Computed values: electron affinity, ionisation energy and band gap of films with (110) faces that contain tellurium

This table holds calculated electron affinity, ionisation energy and band gap for 7 films with (110) faces that contain tellurium. The method was SCAN, run in VASP 6.6.1. Relaxation of the structures was done first, with PBEsol.

```
crystal           crystal structure                     film  electron affinity (eV)  ionisation energy (eV)  band gap (eV)
Hg5Te3Se2(110)                    –  12 Å, Se at the surface                   4.984                   5.192          0.207
HgTe(110)                         –  12 Å, Te at the surface                   4.523                   4.878          0.356
GaCuTe2(110)                      –   8 Å, Te at the surface                   3.908                   4.848          0.940
Ga2Cu2Te3Se(110)                  –   8 Å, Se at the surface                   3.976                   5.027          1.051
Ga2Cu2Te3S(110)                   –    8 Å, S at the surface                   4.031                   5.134          1.103
Zn5Te2S3(110)                     –  10 Å, Te at the surface                   3.201                   4.711          1.510
ZnTe(110)               zinc blende                   10.7 Å                   3.288                   5.317          2.029
```

The band gap ranges from 0.207 eV for Hg5Te3Se2(110) to 2.029 eV for ZnTe(110). In most pairs of crystals, the one with the larger band gap has the smaller electron affinity. Ga2Cu2Te3S(110) is an exception. Its band gap is larger than that of GaCuTe2(110), 1.103 eV against 0.940 eV. Yet its electron affinity is larger, 4.031 eV against 3.908 eV.